The rows hold 10 crystals that contain lanthanum. Their density of states near the Fermi level and Fermi velocity are calculated values, obtained with LDA in FLEUR. r2SCAN was used for the relaxation that preceded these calculations. The mean atomic masses need no calculation. The formulas fix them.

```
crystal    structure  DOS within 0.2 eV of the Fermi level (states/eV per atom)  mean Fermi velocity (×10⁵ m/s)  mean atomic mass (u)
LaLuBiSb         R3m                                                      0.162                            5.64                161.16
LaAg2         P6/mmm                                                      0.831                            4.29                118.22
LaHg2         P6/mmm                                                      0.801                            4.95                180.03
La3Tl     Cu3Au type                                                      1.438                            2.75                155.28
LaAu2         P6/mmm                                                      0.786                            4.51                177.62
LaCu2         P6/mmm                                                      0.632                            5.33                 88.67
LaLuBiAs         R3m                                                      0.178                            5.46                149.45
La2GaIn       P4/mmm                                                      0.668                            3.21                115.59
LaInN2        P4/mmm                                                      0.360                            3.05                 70.44
La2InSi         Amm2                                                      1.050                            2.20                105.18
```

Crystals with a higher density of states near the Fermi level tend to have a lower Fermi velocity. LaHg2 and LaInN2 go against this. LaHg2 has the higher density of states near the Fermi level (0.801 states/eV per atom against 0.360 states/eV per atom) but the higher Fermi velocity (4.95 ×10⁵ m/s against 3.05 ×10⁵ m/s). Going down a group gives LaCu2 0.632 states/eV per atom, LaAg2 0.831 states/eV per atom, LaAu2 0.786 states/eV per atom. The density of states near the Fermi level does not keep to one direction. The density of states near the Fermi level of La3Tl is the highest here, at 1.438 states/eV per atom. That of LaLuBiSb is the lowest, at 0.162 states/eV per atom.